Data for crystals that contain tantalum: densities of states near the Fermi level

Values of densities of states near the Fermi level are given for 6 crystals that contain tantalum. They were obtained from PBE+SOC calculations run in FLEUR. The geometries were taken from a prior relaxation with PBEsol. The mean atomic mass is fixed by the formula and does not depend on the calculations.

| crystal | structure | mean atomic mass (u) | DOS within 0.2 eV of the Fermi level (states/eV per atom) |
|---|---|---|---|
| TaWSi2Ge2 | P4/mmm | 94.37 | 0.2 |
| TaNb3 | P4/mmm | 114.92 | 1.5 |
| HfTaCN | P4/mmm | 96.36 | 0.3 |
| TaNb2C3 | P-3m1 | 67.13 | 0.3 |
| TaAl | P-3m1 | 103.97 | 0.6 |
| Ta5VC4 | P-3m1 | 100.37 | 0.6 |

The density of states near the Fermi level ranges from 0.2 states/eV per atom for TaWSi2Ge2 to 1.5 states/eV per atom for TaNb3. Crystals with a higher mean atomic mass tend to have a higher density of states near the Fermi level. An exception is TaWSi2Ge2: its mean atomic mass is higher than that of TaNb2C3 (94.37 u against 67.13 u), yet its density of states near the Fermi level is lower (0.2 states/eV per atom against 0.3 states/eV per atom).